The 16 crystals of space group R3 in the table were treated with PBE in VASP, and their density of states near the Fermi level, band gap, mean nearest-neighbour distance and formation energy are given as calculated.

```
crystal	DOS within 0.2 eV of the Fermi level (states/eV per atom)	band gap (eV)	mean nearest-neighbour distance (Å)	formation energy (eV/atom)
MnAl3O6	0.4	0.000	1.89	-2.6230
Mg2NbGeO6	0.5	0.000	1.95	-2.3246
TiCr3O6	0.4	0.000	1.97	-2.2076
La2RuBiO6	0.5	0.000	2.17	-2.1295
Li2TaOsO6	0.3	0.000	1.97	-1.9840
MgCdW2O6	0.6	0.000	2.05	-1.7169
Ti2Ni2P3F3	0.7	0.000	2.07	-1.3242
CoCuGe2O6	0.5	0.000	1.92	-1.1761
Ni2CuTeO6	0.4	0.000	2.00	-0.7792
Al3Pd4Ge	0.2	0.000	2.58	-0.7720
Ti4Si3Ge	0.7	0.000	2.61	-0.4958
Ni3IrSi4	0.3	0.000	2.39	-0.4642
Co3NiSi3Ge	0.4	0.000	2.34	-0.4591
Ni4Si3Ge	0.4	0.000	2.38	-0.3293
Al4NiCu3	0.3	0.000	2.48	-0.2884
Si7C	0.1	0.000	2.09	0.2694
```

Crystals with a higher formation energy tend to have a larger mean nearest-neighbour distance as well. Si7C is an exception: its formation energy is higher than that of Al3Pd4Ge (0.2694 eV/atom against −0.7720 eV/atom), yet its mean nearest-neighbour distance is smaller (2.09 Å against 2.58 Å). Comparing CoCuGe2O6 with La2RuBiO6 gives a further deviation, since CoCuGe2O6 combines the higher formation energy (−1.1761 eV/atom, against −2.1295 eV/atom for La2RuBiO6) with the smaller mean nearest-neighbour distance (1.92 Å, against 2.17 Å). Ni2CuTeO6 and Al3Pd4Ge have nearly the same formation energy, −0.7792 eV/atom and −0.7720 eV/atom, but clearly different values of mean nearest-neighbour distance, 2.00 Å and 2.58 Å. Of the crystals listed, 8 contain oxygen. Their formation energy averages −1.8676 eV/atom, that of the others −0.4829 eV/atom.

With PBE, calculated band gaps are usually smaller than the measured values.